# Shear modulus and volume per atom calculated for crystals of space group Fm-3m

The table contains 9 crystals of space group Fm-3m together with their shear modulus and volume per atom, which were calculated with PBE in Quantum ESPRESSO. As a rule, PBE overestimates volumes a little, so the densities it gives come out slightly low.

| crystal | shear modulus (GPa) | volume per atom (Å³) |
|---|---|---|
| Na2LiAlF6 | 32 | 11.22 |
| Ta3Au | 55 | 17.94 |
| RbKCd2F6 | 22 | 18.02 |
| Li3Bi | 21 | 18.93 |
| Ca6Ge2SO | 33 | 24.80 |
| Sr6SnPbO2 | 35 | 27.92 |
| K2ReBr6 | 5 | 33.53 |
| Sr3In | 8 | 40.63 |
| K2ReI6 | 4 | 42.38 |

The volume per atom ranged from 11.22 Å³ for Na2LiAlF6 to 42.38 Å³ for K2ReI6. When the crystals were compared, those with a higher shear modulus mostly had a smaller volume per atom. An exception to this was Sr6SnPbO2: its shear modulus (35 GPa) was higher than that of RbKCd2F6 (22 GPa), but its volume per atom (27.92 Å³) was larger than that of RbKCd2F6 (18.02 Å³).